## Listing of minimum optical phonon frequency and density for crystals that contain tantalum

We calculate minimum optical phonon frequency and density for 15 crystals that contain tantalum with vdW-DF-C09, using SIESTA 5.4.2, and list them below.

| crystal | min. optical phonon at Γ (cm⁻¹) | density (g/cm³) |
|---|---|---|
| Ta2RuRe (Heusler) | 159.2 | 17.05 |
| TaTe2 (P6_3/mmc) | 29.9 | 9.09 |
| TaSe2 (P6_3/mmc) | 18.6 | 8.59 |
| TaP (WC type) | 343.8 | 11.26 |
| Li2TaNbO6 (R-3) | -82.0 | 5.99 |
| Ba2TaRuO6 (Fm-3m) | 129.9 | 8.24 |
| TaNbN2 (P-6m2) | 151.9 | 11.67 |
| TaAlRu2 (P4/mmm) | 139.5 | 11.70 |
| TaS2 (CdI2 type) | 221.6 | 7.36 |
| TaIr3 (Cu3Au type) | 129.7 | 21.34 |
| TaPb2BiO6 (Pmna) | -153.6 | 9.81 |
| Ba2TaAlO6 (Fm-3m) | 143.6 | 7.60 |
| TaAl3 (I4/mmm) | 163.5 | 6.90 |
| Li2TaSbO6 (R-3) | 64.1 | 6.42 |
| TaSO (Cmmm) | 93.1 | 8.38 |

The highest density belongs to TaIr3 (21.34 g/cm³), the lowest to Li2TaNbO6 (5.99 g/cm³). Sorted by minimum optical phonon frequency, the crystals show no clear pattern in density.

A negative value in the table stands for an imaginary frequency. Any imaginary frequency shows that the structure is not stable in this form.